Band gap, ionisation energy and electron affinity of films with (100) faces

The table lists the band gap, ionisation energy and electron affinity of 10 films with (100) faces, calculated with PBEsol in CP2K 2026.2. Geometries were taken from a prior relaxation with HSE06.

```
crystal,crystal structure,film,band gap (eV),ionisation energy (eV),electron affinity (eV)
Zn2GeSnAs4(100),I-4,8.6 Å,0.2,4.74,4.5
Sr3SiO(100),Pnma,14.1 Å,0.3,1.63,1.4
CdHg2Se2S(100),Cmc2_1,12.8 Å,0.8,5.49,4.7
Cd4HgTe4Se(100),Imm2,9.1 Å,1.3,5.26,4.0
Ba2Cu2O3(100),C2/m,6.5 Å,1.6,3.37,1.8
ZnCd4Te4Se(100),I-4m2,4.5 Å,1.9,5.37,3.5
TaZn2N3(100),Cmc2_1,14.6 Å,2.2,5.65,3.4
SrAlGaSe4(100),P4/nbm,3.8 Å,2.3,5.81,3.5
TeO2(100),P2_12_12_1,4.3 Å,3.4,5.91,2.5
HfO2(100),P2_1/c,5.0 Å,3.7,7.57,3.9
```

In most cases, the ionisation energy is higher where the band gap is larger. Ba2Cu2O3(100) and CdHg2Se2S(100) run counter to this trend. The band gap is 1.6 eV for Ba2Cu2O3(100) and 0.8 eV for CdHg2Se2S(100), whereas the ionisation energy is 3.37 eV and 5.49 eV, so that the ionisation energy of Ba2Cu2O3(100) is lower despite its larger band gap. Among the entries, the highest ionisation energy belongs to HfO2(100), at 7.57 eV, and the lowest to Sr3SiO(100), at 1.63 eV.